Formation energy, electron–phonon coupling constant, phonon-limited resistivity at 300 K and Drude plasma energy computed for crystals that contain molybdenum

For 10 crystals that contain molybdenum, the table gives the formation energy, electron–phonon coupling constant, phonon-limited resistivity at 300 K and Drude plasma energy as calculated in the unnamed plane-wave code at the r2SCAN level.

```
crystal     structure  formation energy (eV/atom)  electron–phonon coupling λ  resistivity from phonons at 300 K (μΩ cm)  Drude plasma energy (eV)
Nb3Mo           Fm-3m                     -0.0582                       0.838                                         12                     8.623
Zr3Mo2           R-3m                     -0.0233                       0.787                                         54                     3.972
Ta3MoSi2         Fmm2                     -0.5262                       0.617                                         51                     3.806
AgMo3      Cu3Au type                      0.4454                       0.491                                         12                     6.752
WMo2           P4/mmm                     -0.0049                       0.370                                          6                     7.630
ZrMoC2          P-6m2                     -0.5017                       0.317                                         31                     3.068
ZrMo2     cubic Laves                     -0.1371                       0.293                                         13                     5.088
Nb2MoCN2        P-6m2                     -0.7580                       0.276                                         39                     2.651
HfMoSi           Ima2                     -0.5639                       0.241                                         50                     2.353
TiMo5          P4/mmm                     -0.0911                       0.237                                          6                     6.457
```

The Drude plasma energy ranges from 2.353 eV for HfMoSi to 8.623 eV for Nb3Mo. Compared pair by pair, the crystal whose formation energy is higher usually has the higher Drude plasma energy too. The tendency does not hold for Zr3Mo2 and TiMo5. Although Zr3Mo2 has a higher formation energy (-0.0233 eV/atom against -0.0911 eV/atom), its Drude plasma energy of 3.972 eV is lower than the 6.457 eV of TiMo5.